**Calculated density and mean nearest-neighbour distance for crystals of space group Pm**

Below are density and mean nearest-neighbour distance of 11 crystals of space group Pm. We calculated them with VASP at the HSE06 level. Mean atomic masses were not calculated. They were taken from the formulas.

<table>
<tr><th>crystal</th><th>density (g/cm³)</th><th>mean atomic mass (u)</th><th>mean nearest-neighbour distance (Å)</th></tr>
<tr><td>AlGa4In3As8</td><td>5.2</td><td>78.11</td><td>2.49</td></tr>
<tr><td>SiC3N4</td><td>3.4</td><td>15.02</td><td>1.48</td></tr>
<tr><td>GeSnTe2</td><td>6.1</td><td>111.63</td><td>2.88</td></tr>
<tr><td>SiGe5N8</td><td>5.0</td><td>35.95</td><td>1.80</td></tr>
<tr><td>SnPbTeSe</td><td>6.8</td><td>133.12</td><td>2.91</td></tr>
<tr><td>ScAlGa4In2As8</td><td>4.9</td><td>73.74</td><td>2.49</td></tr>
<tr><td>Ge3PbTe4</td><td>6.6</td><td>116.94</td><td>2.85</td></tr>
<tr><td>CuAg3Sb4S8</td><td>5.1</td><td>70.67</td><td>2.44</td></tr>
<tr><td>Cd2Ag4GeSnS8</td><td>4.8</td><td>69.01</td><td>2.40</td></tr>
<tr><td>Si3CN4</td><td>3.0</td><td>19.04</td><td>1.63</td></tr>
<tr><td>Si3Sn3N8</td><td>5.0</td><td>39.46</td><td>1.81</td></tr>
</table>

Of all entries, SnPbTeSe has the highest density, 6.8 g/cm³. Si3CN4 has the lowest one, 3.0 g/cm³. The density tends to follow the mean atomic mass. Higher values of one mostly come with higher values of the other. The tendency does not hold for Cd2Ag4GeSnS8 compared with SiGe5N8. Cd2Ag4GeSnS8 has the higher mean atomic mass, 69.01 u against 35.95 u. Its density of 4.8 g/cm³ is still lower than the 5.0 g/cm³ of SiGe5N8. Cd2Ag4GeSnS8 is less dense than SiGe5N8 despite its heavier atoms. This comes down to volume per atom. It is 24.04 Å³ for Cd2Ag4GeSnS8 and 11.92 Å³ for SiGe5N8. Mass over volume per atom gives density, so nothing else is needed to explain it. Averaged over the 3 crystals that contain tellurium, the density is 6.5 g/cm³. For the rest it is 4.5 g/cm³.